## Calculated volume per atom, density and band gap of crystals that contain oxygen

Calculations with PW91 in Quantum ESPRESSO 7.5 gave the volume per atom, density and band gap of 11 crystals that contain oxygen. The table shows the results. Unlike the other columns, the mean atomic mass is not computed. It is fixed by the formula.

\begin{tabular}{lrrrrr}
\hline
crystal & structure & volume per atom (Å³) & mean atomic mass (u) & density (g/cm³) & band gap (eV) \\
\hline
RbBiO3 & cubic perovskite & 16.143 & 68.49 & 7.0 & 0.0 \\
SrSnO3 & cubic perovskite & 13.832 & 50.87 & 6.1 & 1.0 \\
HfO2 & P4\_2/mnm & 12.808 & 70.16 & 9.1 & 4.0 \\
SnO2 & P4\_2/nmc & 11.859 & 50.24 & 7.0 & 0.8 \\
NaMoO3 & cubic perovskite & 11.809 & 33.39 & 4.7 & 0.0 \\
HfO2 & P2\_1/c & 11.686 & 70.16 & 10.0 & 4.1 \\
ZrO2 & P4\_2/nmc & 11.511 & 41.07 & 5.9 & 4.0 \\
HfO2 & P4\_2/nmc & 11.261 & 70.16 & 10.3 & 4.7 \\
Mg2GeO4 & spinel & 10.374 & 26.46 & 4.2 & 3.1 \\
TiO2 & P4\_2/nmc & 10.167 & 26.62 & 4.3 & 2.5 \\
SiO2 & fluorite & 7.975 & 20.03 & 4.2 & 1.9 \\
\hline
\end{tabular}

Crystals with a higher density mostly have a higher mean atomic mass as well. An exception is SnO2. Its density of 7.0 g/cm³ is higher than the 6.1 g/cm³ of SrSnO3. Its mean atomic mass of 50.24 u is lower than the 50.87 u of SrSnO3. More room per atom explains why SrSnO3 is less dense than SnO2. The volume per atom is 13.832 Å³ for SrSnO3 and 11.859 Å³ for SnO2. This outweighs the heavier atoms of SrSnO3. Along TiO2 4.3 g/cm³, ZrO2 5.9 g/cm³, HfO2 (P4_2/nmc) 10.3 g/cm³, only one element is replaced, each time by the next one down its group. Each step raises the density. We can split the table in two. The 3 crystals that contain hafnium average 9.8 g/cm³ in density. The others average 5.4 g/cm³.